Crystals that contain tin and their volume per atom and maximum zone-centre phonon frequency without LO shift

The table that follows gathers 16 crystals that contain tin together with their volume per atom and maximum zone-centre phonon frequency without LO shift. The values are not measured but calculated, with MACE-MPA-0 as implemented in MACE. Unlike the other columns, the mean atomic mass requires no calculation of the kind described here, since it is fixed by the formula.

| crystal | structure | volume per atom (Å³) | mean atomic mass (u) | max. phonon at Γ, no LO shift (cm⁻¹) |
|---|---|---|---|---|
| CuAuSn8 | C222 | 25.43 | 121 | 130 |
| NiAuSn8 | C222 | 24.71 | 121 | 159 |
| SrSn2As2 | R-3m | 28.43 | 95 | 176 |
| Cs4TiSnI12 | R-3m | 47.53 | 123 | 178 |
| WGeSn | C2/m | 17.21 | 125 | 219 |
| BeSnSe2 | R-3m | 20.40 | 71 | 244 |
| SnAs2Te2S2 | I-4m2 | 25.72 | 84 | 255 |
| SnS | Pnma | 26.14 | 75 | 281 |
| ZrSn3Se2S6 | Cm | 25.15 | 66 | 306 |
| MgCd2SnO4 | Pmm2 | 16.61 | 54 | 524 |
| ZnSn3O4 | P4/mmm | 18.25 | 61 | 532 |
| InHgSnO4 | Pmc2_1 | 14.56 | 71 | 574 |
| Ru2SnPb3O9 | P4/mmm | 13.26 | 72 | 705 |
| ZnAl2SnO6 | P-6m2 | 11.65 | 33 | 804 |
| Ca2HfSnO6 | P4/mmm | 13.62 | 47 | 805 |
| GaSnBO4 | Pnma | 12.67 | 38 | 1229 |

The largest volume per atom in the table belongs to Cs4TiSnI12 and the smallest to ZnAl2SnO6. I find that volume per atom and maximum zone-centre phonon frequency without LO shift tend to move in opposite directions: where the volume per atom is larger, the maximum zone-centre phonon frequency without LO shift is usually lower. Consider SnS and NiAuSn8. The volume per atom is 26.14 Å³ for SnS and 24.71 Å³ for NiAuSn8, so SnS has the larger volume per atom. Its maximum zone-centre phonon frequency without LO shift, however, is higher: 281 cm⁻¹, as against 159 cm⁻¹. Averaged over the 7 crystals that contain oxygen, the volume per atom is 14.37 Å³. For the remaining crystals the mean is 26.75 Å³.